## Degrees of spin polarisation near the Fermi level of crystals that contain strontium

None of the values below were measured. The degrees of spin polarisation near the Fermi level of these 7 crystals that contain strontium were calculated with LDA in GPAW 26.7.0. Structural relaxation was done beforehand, with PBE. No calculation was needed for the mean atomic mass, which the formula determines.

```
crystal           structure  degree of spin polarisation (%)  mean atomic mass (u)
Sr2HfRuO6              C2/m                               80                  55.1
SrRu2PbO6              Imm2                               15                  59.3
SrCaRu2O6             I-42m                               12                  42.6
SrRuO3     cubic perovskite                               12                  47.3
Sr2ZrRuO6            P4/mmm                                6                  46.4
BaSrRu2O6              Imm2                                4                  52.3
Sr2ZrIrO6            P4/mmm                                4                  55.5
```

Knowing the mean atomic mass of a crystal here says little about its degree of spin polarisation near the Fermi level. Sr2HfRuO6 and Sr2ZrIrO6 have nearly the same mean atomic mass, 55.1 u and 55.5 u, but clearly different degrees of spin polarisation near the Fermi level: 80 % and 4 %.